Results for crystals that contain aluminium, minimum direct gaps

For 13 crystals that contain aluminium, the minimum direct gaps were computed with PBE+D3(BJ) in CP2K. The table shows them. Before these calculations, the structures were relaxed with PBEsol, a different method. The mean atomic mass column comes from the formula, not from the calculations. The calculations do not establish that all of these crystals can be made. A few of them exist only on paper.

```
crystal	structure	minimum direct gap (eV)	mean atomic mass (u)
Al4InP5	R3m	2.046	37.8
AlGa2N3	Imm2	2.457	34.7
ZnAlGaO4	Imma	3.285	32.3
AlIn5As2P4	Cm	0.516	72.9
Al2GaB3N6	Cm	4.199	20.0
Zn2Al3InO8	R-3m	2.976	32.5
AlInP2	P3m1	1.621	50.9
InAlN2	P-6m2	1.355	42.5
Al4AsP3	P-43m	1.294	34.5
AlGaInN3	P3m1	0.800	42.3
AlGaAg2O4	C2/m	1.218	47.1
AlAsO4	P3_121	3.937	27.7
LaAlO3	cubic perovskite	3.499	42.8
```

In most cases, the crystal with the higher mean atomic mass has the smaller minimum direct gap. An exception is LaAlO3: its mean atomic mass is higher than that of Al4AsP3 (42.8 u against 34.5 u), yet its minimum direct gap is larger (3.499 eV against 1.294 eV).

Likewise, the mean atomic mass of AlInP2 is higher than that of AlGaInN3 (50.9 u and 42.3 u), yet its minimum direct gap is larger, with 1.621 eV for AlInP2 and 0.800 eV for AlGaInN3. The mean minimum direct gap is 1.552 eV for the 6 crystals that contain indium and 2.841 eV for the remainder.